## The mean nearest-neighbour distance and work function of films with (10-10) faces from calculations

Below, the table shows the mean nearest-neighbour distance and work function of 16 films with (10-10) faces, as we calculate them with PBE in CP2K 2026.2.

| crystal | crystal structure | film | mean nearest-neighbour distance (Å) | work function (eV) |
|---|---|---|---|---|
| YSc2N3(10-10) | P-3m1 | 5.6 Å | 2.0332 | 3.71 |
| PdTe2(10-10) | CdI2 type | 10.6 Å | 2.7066 | 4.85 |
| NiAuSn2(10-10) | P-3m1 | 10.9 Å | 2.6429 | 4.37 |
| Ta2Nb4C3(10-10) | – | 8 Å, Ta at the surface | 2.1385 | 3.69 |
| WN(10-10) | NiAs type | 9.8 Å | 2.1498 | 5.12 |
| Pt(10-10) | hcp | 4.8 Å | 2.7505 | 5.61 |
| Pd(10-10) | – | 9 Å, Pd at the surface | 2.6595 | 5.11 |
| GeSn(10-10) | NiAs type | 17.8 Å | 2.9039 | 4.06 |
| GaB2P3(10-10) | – | 8 Å, Ga at the surface | 2.0352 | 4.42 |
| TaMoN2(10-10) | – | 8 Å, N at the surface | 2.1304 | 4.49 |
| Ta3Mo3C2N4(10-10) | – | 8 Å, C at the surface | 2.1314 | 4.76 |
| Pd3Te4Se2(10-10) | – | 10 Å, Se at the surface | 2.6400 | 5.15 |
| Al(10-10) | hcp | 9.8 Å | 2.8165 | 4.09 |
| NiS(10-10) | NiAs type | 14.9 Å | 2.3516 | 5.20 |
| MoC(10-10) | NiAs type | 7.5 Å | 2.1356 | 4.66 |
| Ta3Mo3As2N4(10-10) | – | 8 Å, As at the surface | 2.2311 | 4.76 |

Of all the crystals here, Pt(10-10) shows the largest work function, at 5.61 eV, while Ta2Nb4C3(10-10) shows the smallest work function, at 3.69 eV. The work function does not follow the mean nearest-neighbour distance in any clear way here. The mean nearest-neighbour distance is almost the same for Ta2Nb4C3(10-10) (2.1385 Å) and Ta3Mo3C2N4(10-10) (2.1314 Å). Their work functions, 3.69 eV and 4.76 eV, are clearly different. The mean work function is 5.04 eV for the 3 crystals that contain palladium, compared with 4.53 eV for the rest of the table.